## Table: change in volume per atom, maximum gap near the Fermi level and distance to the site's neighbours of point defects in crystals that contain hafnium

This table gives calculated values of the change in volume per atom, maximum gap near the Fermi level and distance to the site's neighbours for 8 point defects in crystals that contain hafnium. All calculations were carried out with PBEsol in VASP.

| crystal | crystal structure | defect | change in volume (%) | max. gap near the Fermi level (eV) | mean distance to neighbours (Å) |
|---|---|---|---|---|---|
| HfZn2SnO6 | R3 | Cd-doped, cell of 40 atoms | 1.433 | 2.51 | 2.16 |
| HfWO5 | Pmma | Nb-doped, cell of 28 atoms | 1.295 | 0.62 | 1.96 |
| ZrHfS4 | P2_1/m | Sb-doped, cell of 24 atoms | 1.247 | 0.66 | 2.67 |
| ZrHfO4 | P2_1/m | 6.25% N | 0.695 | 2.94 | 2.08 |
| ZrHfGe2O8 | I-4 | 12.5% Ga | 0.431 | 3.93 | 1.86 |
| Hf2TiVO8 | Cm | 12.5% N | 0.306 | 1.70 | 1.95 |
| Sr3HfTi2O9 | P-3m1 | Ni-doped, cell of 30 atoms | -2.368 | 1.22 | 1.88 |
| HfSiO4 | F-43m | Al-doped, cell of 24 atoms | -4.263 | 4.78 | 1.75 |

If the crystals are compared in pairs, the one with the larger change in volume per atom usually also has the larger distance to the site's neighbours. Compare Cd-doped HfZn2SnO6 with Sb-doped ZrHfS4: Cd-doped HfZn2SnO6 has the larger change in volume per atom (1.433 % against 1.247 %) but the smaller distance to the site's neighbours (2.16 Å against 2.67 Å). For the 3 crystals that contain zirconium, the mean distance to the site's neighbours comes to 2.20 Å. For all other crystals it is 1.94 Å. The largest distance to the site's neighbours here is that of Sb-doped ZrHfS4, 2.67 Å, and the smallest is found for Al-doped HfSiO4, 1.75 Å.